Density and mean nearest-neighbour distance of crystals of space group P3m1

The table that follows gathers 15 crystals of space group P3m1 together with their density and mean nearest-neighbour distance. The values are not measured but calculated, with PBEsol as implemented in VASP. I have included the mean atomic mass for reference. It is taken from the formula, not computed.

| crystal | density (g/cm³) | mean atomic mass (u) | mean nearest-neighbour distance (Å) |
|---|---|---|---|
| ZrV5CN5 | 6.60 | 36 | 2.053 |
| Zn8TeS7 | 4.49 | 55 | 2.335 |
| Ni2Ir3RuSi3 | 11.53 | 98 | 2.352 |
| Hg6Te2SeS3 | 7.79 | 136 | 2.610 |
| NbSi4C5 | 3.98 | 27 | 1.911 |
| Co6Ag5Ru3 | 10.66 | 85 | 2.523 |
| CoAuSn2 | 10.74 | 123 | 2.582 |
| Co5Ni4Pd | 9.69 | 64 | 2.433 |
| Ta3Mo3Si2C4 | 10.62 | 78 | 2.228 |
| TaSi5C6 | 4.97 | 33 | 1.908 |
| Al4Ga2As5N | 4.22 | 53 | 2.316 |
| ZnCd3Se2S2 | 5.18 | 78 | 2.489 |
| Al3SbPN | 3.63 | 41 | 2.178 |
| GaSb2N3 | 5.87 | 59 | 2.063 |
| TaCr2CN2 | 10.03 | 54 | 2.057 |

I find that mean atomic mass and mean nearest-neighbour distance tend to rise together: where the mean atomic mass is higher, the mean nearest-neighbour distance is usually larger as well. I note an exception in GaSb2N3 and Al4Ga2As5N. Although GaSb2N3 has a higher mean atomic mass (59 u) than Al4Ga2As5N (53 u), its mean nearest-neighbour distance of 2.063 Å is smaller than the 2.316 Å found for Al4Ga2As5N. No crystal in the table exceeds Hg6Te2SeS3 in mean nearest-neighbour distance (2.610 Å), and none falls below TaSi5C6 (1.908 Å).